**Oxygen-doped crystals compared by distance to the site's neighbours, change in volume per atom and maximum gap near the Fermi level**

The table below lists the distance to the site's neighbours, change in volume per atom and maximum gap near the Fermi level of 9 oxygen-doped crystals, as calculated with r2SCAN in VASP 6.6.1.

```json
[
  {"crystal": "InAlN2", "crystal structure": "P3m1", "defect": "O-doped, cell of 36 atoms", "mean distance to neighbours (Å)": 2.113, "change in volume (%)": 0.740, "max. gap near the Fermi level (eV)": 1.0},
  {"crystal": "SiC", "crystal structure": "wurtzite", "defect": "O-doped, cell of 36 atoms", "mean distance to neighbours (Å)": 2.006, "change in volume (%)": 0.671, "max. gap near the Fermi level (eV)": 1.3},
  {"crystal": "Al2GaIn3N6", "crystal structure": "Cm", "defect": "O-doped, cell of 24 atoms", "mean distance to neighbours (Å)": 1.824, "change in volume (%)": 0.770, "max. gap near the Fermi level (eV)": 1.2},
  {"crystal": "ScAlInN3", "crystal structure": "P-3m1", "defect": "O-doped, cell of 48 atoms", "mean distance to neighbours (Å)": 2.322, "change in volume (%)": 0.021, "max. gap near the Fermi level (eV)": 1.4},
  {"crystal": "ZrBN2Cl", "crystal structure": "I-4m2", "defect": "O-doped, cell of 25 atoms", "mean distance to neighbours (Å)": 1.301, "change in volume (%)": 1.030, "max. gap near the Fermi level (eV)": 2.8},
  {"crystal": "Si3N4", "crystal structure": "P6_3/m", "defect": "O-doped, cell of 28 atoms", "mean distance to neighbours (Å)": 1.809, "change in volume (%)": 0.989, "max. gap near the Fermi level (eV)": 4.2},
  {"crystal": "GaN", "crystal structure": "zinc blende", "defect": "O-doped, cell of 32 atoms", "mean distance to neighbours (Å)": 2.031, "change in volume (%)": 1.315, "max. gap near the Fermi level (eV)": 1.9},
  {"crystal": "Sn3N4", "crystal structure": "P31c", "defect": "O-doped, cell of 28 atoms", "mean distance to neighbours (Å)": 2.090, "change in volume (%)": 1.456, "max. gap near the Fermi level (eV)": 0.4},
  {"crystal": "YN", "crystal structure": "rock salt", "defect": "O-doped, cell of 32 atoms", "mean distance to neighbours (Å)": 2.480, "change in volume (%)": -0.523, "max. gap near the Fermi level (eV)": 0.6}
]
```

Taken as a whole, the data suggest that a larger maximum gap near the Fermi level is usually accompanied by a smaller distance to the site's neighbours. O-doped ScAlInN3 and O-doped Al2GaIn3N6 illustrate that the relation is not strict: O-doped ScAlInN3 has the larger maximum gap near the Fermi level of the two (1.4 eV against 1.2 eV), yet the larger distance to the site's neighbours (2.322 Å against 1.824 Å). At the upper end of the maximum gap near the Fermi level values stands O-doped Si3N4, with 4.2 eV. At the lower end stands O-doped Sn3N4, with 0.4 eV.